**Crystals of two elements: densities**

We calculated the densities of 17 crystals of two elements with PBE+D3(BJ), using GPAW. The table collects the results. Mean atomic mass is given for reference. It is determined by the formula, not computed.

```
crystal             density (g/cm³)  mean atomic mass (u)
MgB2 (P6/mmm)                   2.7                 15.31
LiCl (rock salt)                2.2                 21.20
TiSi2 (P6/mmm)                  4.3                 34.68
CuO (P4/nmm)                    5.6                 39.77
GaN (wurtzite)                  5.8                 41.87
ZnS (wurtzite)                  4.2                 48.72
GaP (wurtzite)                  4.0                 50.35
MgSe (zinc blende)              3.3                 51.64
NiSe (NiAs type)                7.6                 68.83
WS2 (P6_3/mmc)                  7.9                 82.65
CdSe (wurtzite)                 5.6                 95.69
TaN (rock salt)                15.4                 97.48
SnSe (rock salt)                6.2                 98.84
PbO (P4/nmm)                    9.2                111.60
HgS (rock salt)                 9.3                116.33
HfTe2 (CdI2 type)               8.4                144.56
PbTe (CsCl type)                9.2                167.40
```

The density ranges from 2.2 g/cm³ for LiCl up to 15.4 g/cm³ for TaN. Crystals with a higher density mostly have a higher mean atomic mass too.

Compare CuO and MgSe. The density of CuO is higher, 5.6 g/cm³ against 3.3 g/cm³, but its mean atomic mass is lower: 39.77 u against 51.64 u. Compared with CuO, MgSe has heavier atoms and still the lower density. That follows from the room its atoms take up, 25.84 Å³ against 11.80 Å³, since density is mean atomic mass divided by volume per atom.